### Calculated band gaps of crystals that contain gallium

The band gaps given below for 8 crystals that contain gallium were obtained from PBE calculations performed with GPAW. Prior to these calculations, the geometries were optimised with r2SCAN. The mean atomic mass listed in the table is not a calculated quantity but follows directly from the chemical formula. No conclusion about the synthesis of these crystals can be drawn from calculations of this type, and some of the structures exist only on paper.

| crystal | structure | band gap (eV) | mean atomic mass (u) |
|---|---|---|---|
| AlGa2N3 | Imm2 | 2.580 | 35 |
| Ga2CdSe4 | I-4 | 1.483 | 81 |
| Al2GaAsP2 | Cm | 1.468 | 43 |
| Al2GaAs3 | P3m1 | 1.180 | 58 |
| Al2Ga3Sb4As | Cm | 0.566 | 83 |
| AlGaBAs3 | P3m1 | 0.340 | 55 |
| Zr2Ga | I4/mcm | 0.000 | 84 |
| GaInAs2 | P-4m2 | 0.000 | 84 |

In most cases, a crystal whose band gap is larger has a mean atomic mass that is lower. Ga2CdSe4 and AlGaBAs3 provide a counterexample. The band gap of Ga2CdSe4 is larger (1.483 eV against 0.340 eV), but the mean atomic mass of Ga2CdSe4 is higher (81 u against 55 u). Although the band gap is nearly identical for Ga2CdSe4 (1.483 eV) and Al2GaAsP2 (1.468 eV), their mean atomic masses differ markedly, at 81 u and 43 u.